### Minimum optical phonon frequency, minimum direct gap, static permittivity and refractive index for a set of crystals that contain chlorine

We start with a table of 11 crystals that contain chlorine. Its columns show the minimum optical phonon frequency, minimum direct gap, static permittivity and refractive index, each calculated with Quantum ESPRESSO at the PBE+D3(BJ) level.

```
crystal      structure  min. optical phonon at Γ (cm⁻¹)  minimum direct gap (eV)  static relative permittivity  long-wavelength refractive index
BeCl2             Ibam                               71                      6.8                          3.64                               1.6
AlClO             Pmmn                              121                      5.9                          6.75                               1.8
BeBrCl            Ima2                               52                      5.8                          3.84                               1.7
MgCl2        CdI2 type                              158                      5.5                          5.45                               1.7
MgCl2            P-4m2                               83                      5.0                          4.99                               1.6
Mg2CdCl6          C2/m                               51                      4.2                          6.02                               1.8
ZnCdCl4           P2/m                               54                      3.7                          8.83                               1.9
BiCl3            P-31m                               24                      3.0                         11.23                               2.0
SnPbCl6             R3                               38                      2.6                          9.01                               1.9
HgH4C4N2Cl2       C2/m                               57                      2.4                          6.59                               1.9
Al2Se2BrCl        Pmm2                               65                      1.5                         14.41                               2.4
```

Broadly speaking, where the minimum direct gap is larger, the refractive index is lower. Compared with MgCl2 (P-4m2), AlClO has the larger minimum direct gap (5.9 eV against 5.0 eV), yet its refractive index of 1.8 is higher than the 1.6 of MgCl2 (P-4m2). Of the crystals in the table, BeCl2 has the largest minimum direct gap, at 6.8 eV, and Al2Se2BrCl has the smallest, at 1.5 eV.